# Computed longitudinal speed of sound and elastic constant C44 of selected crystals that contain niobium

For 13 crystals that contain niobium, the longitudinal speed of sound and elastic constant C44 given below were obtained from SevenNet-l3i5 calculations performed in SevenNet 0.13.0.

| crystal | longitudinal speed of sound (km/s) | C44 (GPa) |
|---|---|---|
| LiNbS3 (R-3) | 4.170 | 11.33 |
| TaNb3Zn2Ge4Sb2 (I4mm) | 4.844 | 38.33 |
| NbVMo (I4mm) | 5.154 | 22.23 |
| NbP (rock salt) | 5.668 | 7.21 |
| TiNbCo6 (P-6m2) | 5.739 | 49.26 |
| HfNbN2 (P-6m2) | 6.230 | 116.42 |
| Cs2TaNbO6 (P4/mmm) | 6.564 | 97.85 |
| NbCuO3 (R-3c) | 6.708 | 57.14 |
| TiTa3NbC5 (R3m) | 6.765 | 199.35 |
| HfNbC2 (P-6m2) | 6.799 | 145.69 |
| Sr2ZrNbO6 (P4/mmm) | 6.824 | 48.09 |
| Ba3Zr2Nb2O12 (R-3m) | 7.063 | 105.62 |
| TaNb2C3 (I4/mmm) | 7.311 | 118.32 |

The elastic constant C44 ranges from 7.21 GPa for NbP to 199.35 GPa for TiTa3NbC5. Across the table, longitudinal speed of sound and elastic constant C44 tend to increase together: crystals with a higher longitudinal speed of sound mostly have a higher elastic constant C44. The tendency does not hold for Sr2ZrNbO6 relative to HfNbN2: with 6.824 km/s against 6.230 km/s, Sr2ZrNbO6 has the higher longitudinal speed of sound, but its elastic constant C44 of 48.09 GPa is lower than that of HfNbN2, 116.42 GPa. With almost equal longitudinal speed of sound, 6.708 km/s for NbCuO3 and 6.765 km/s for TiTa3NbC5, the two crystals still differ markedly in elastic constant C44, at 57.14 GPa and 199.35 GPa.